**Table of substitution energy and distance to the site's neighbours for point defects in crystals that contain aluminium**

The substitution energy and distance to the site's neighbours of 10 point defects in crystals that contain aluminium were calculated with rVV10. The program was the unnamed code. The results are in the table.

```
crystal      crystal structure                      defect  substitution energy (eV)  mean distance to neighbours (Å)
Al2SbP                   P-4m2  Ge-doped, cell of 32 atoms                       0.7                             2.47
AlGe2SbTe5                P3m1  Cd-doped, cell of 36 atoms                       0.4                             3.06
AlBP2                     C2/m   C-doped, cell of 48 atoms                       2.0                             1.87
AlB6N7                      R3   C-doped, cell of 56 atoms                       4.1                             1.49
AlGa7Se5S3                P3m1  In-doped, cell of 48 atoms                       0.2                             2.59
Al3Ga5Se4S4               P3m1  Sb-doped, cell of 48 atoms                       2.8                             2.62
AlB5N6                      Cm   C-doped, cell of 36 atoms                       3.9                             1.42
Al4Se3S                   P3m1  Ge-doped, cell of 32 atoms                       1.8                             2.57
LiAlO2                P4_12_12  Zn-doped, cell of 32 atoms                       4.1                             2.14
Al2GaTe3                  C2/m  Cd-doped, cell of 36 atoms                       0.7                             2.85
```

Sort the crystals by distance to the site's neighbours. The substitution energy then mostly falls. So a larger distance to the site's neighbours tends to mean a lower substitution energy. Sb-doped Al3Ga5Se4S4 has a larger distance to the site's neighbours than Ge-doped Al2SbP (2.62 Å against 2.47 Å). Yet its substitution energy is higher: 2.8 eV against 0.7 eV. Take the 3 crystals that contain boron. Their substitution energy is 3.3 eV on average. The remaining crystals average 1.5 eV. A similar distance to the site's neighbours does not mean a similar substitution energy. In-doped AlGa7Se5S3 and Sb-doped Al3Ga5Se4S4 show this. Their distance to the site's neighbours values are 2.59 Å and 2.62 Å. Their substitution energy values are 0.2 eV and 2.8 eV. The defect energies are for neutral defects. Atoms that are added or removed are exchanged with the pure elements.